**A data brief on crystals of space group P4mm that contain selenium: net spin moment per atom, lattice parameter a and density**

The table below gives the net spin moment per atom, lattice parameter a and density of 6 crystals of space group P4mm that contain selenium, calculated with PBE+D3(BJ) in VASP 6.6.1.

| crystal | net moment per atom (μB) | a (Å) | density (g/cm³) |
|---|---|---|---|
| CeBiSe2Cl2 | 0.152 | 4.312 | 6.56 |
| PrBiSe2Cl2 | 0.333 | 4.309 | 6.60 |
| Mn4Te3Se | 0.758 | 3.639 | 6.97 |
| Fe4Te3Se | 0.975 | 3.575 | 7.26 |
| Cr4Te3Se | 0.166 | 3.567 | 6.84 |
| Fe3Te2Se | 0.970 | 3.564 | 7.20 |

On the whole, the net spin moment per atom and the density rise together: a larger net spin moment per atom mostly goes with a higher density. Compare PrBiSe2Cl2 with Cr4Te3Se: the net spin moment per atom is 0.333 μB for PrBiSe2Cl2 and 0.166 μB for Cr4Te3Se, so PrBiSe2Cl2 has the larger net spin moment per atom. Its density, however, is lower, 6.60 g/cm³ against 6.84 g/cm³. The largest net spin moment per atom in the table belongs to Fe4Te3Se, at 0.975 μB, and the smallest to CeBiSe2Cl2, at 0.152 μB.